Lattice parameter a, density and density of states near the Fermi level of crystals of space group P3m1 that contain tin

We consider 11 crystals of space group P3m1 that contain tin. Their lattice parameter a, density and density of states near the Fermi level were calculated with SIESTA at the WC level and are listed below.

| crystal | a (Å) | density (g/cm³) | DOS within 0.2 eV of the Fermi level (states/eV per atom) |
|---|---|---|---|
| Si7Sn | 3.932 | 2.994 | 0.1 |
| Si2GeSn | 4.074 | 4.215 | 0.1 |
| Ge5Sn | 4.156 | 5.242 | 0.1 |
| Sn2SeS | 4.028 | 5.409 | 0.1 |
| GeSnC | 3.322 | 6.073 | 0.4 |
| Ge2Sn5C3 | 3.568 | 6.224 | 0.2 |
| NiCuSn | 3.636 | 8.230 | 0.5 |
| AuPdSnSb | 4.260 | 10.347 | 0.4 |
| NiAuSnSb | 4.126 | 10.446 | 0.4 |
| InNiAuSn | 4.127 | 10.548 | 0.5 |
| NiAuPdSn | 4.000 | 11.168 | 0.5 |

Sorting the crystals by density gives no recognizable order in the lattice parameter a. The 4 crystals that contain gold have a mean lattice parameter a of 4.128 Å, while the others have one of 3.817 Å.